Calculated surface energy and mean nearest-neighbour distance for films with (11-20) faces

For 11 films with (11-20) faces, the surface energy and mean nearest-neighbour distance were calculated at the PET-OMat-S level in UPET. The results are tabulated below.

| crystal | crystal structure | film | surface energy (J/m²) | mean nearest-neighbour distance (Å) |
|---|---|---|---|---|
| CrMoCN(11-20) | P3m1 | 5.6 Å | 2.0 | 1.94 |
| HfZnO3(11-20) | R3c | 5.3 Å | 1.2 | 1.96 |
| Sn2TeSe(11-20) | R-3m | 4.3 Å | 0.1 | 2.83 |
| CaSi2(11-20) | R-3m | 7.7 Å | 0.9 | 2.56 |
| ThHg2(11-20) | P6_3/mmc | 9.7 Å | 0.9 | 3.03 |
| AlInAs2(11-20) | R3m | 6.3 Å | 0.6 | 2.51 |
| BP(11-20) | wurtzite | 4.7 Å | 1.7 | 1.90 |
| InGaZnO4(11-20) | R3m | 8.3 Å | 1.0 | 1.97 |
| CdTe(11-20) | wurtzite | 11.5 Å | 0.2 | 2.82 |
| Mg3P2(11-20) | P-3m1 | 6.2 Å | 0.9 | 2.56 |
| GaAl3N4(11-20) | P3m1 | 7.8 Å | 2.1 | 1.86 |

The upper end of the surface energy range was 2.1 J/m², for GaAl3N4(11-20). The lower end was 0.1 J/m², for Sn2TeSe(11-20). A higher surface energy mostly went together with a smaller mean nearest-neighbour distance. ThHg2(11-20) and AlInAs2(11-20) went against this trend. ThHg2(11-20) had the higher surface energy of the two (0.9 J/m² against 0.6 J/m²), yet its mean nearest-neighbour distance was larger: 3.03 Å against 2.51 Å.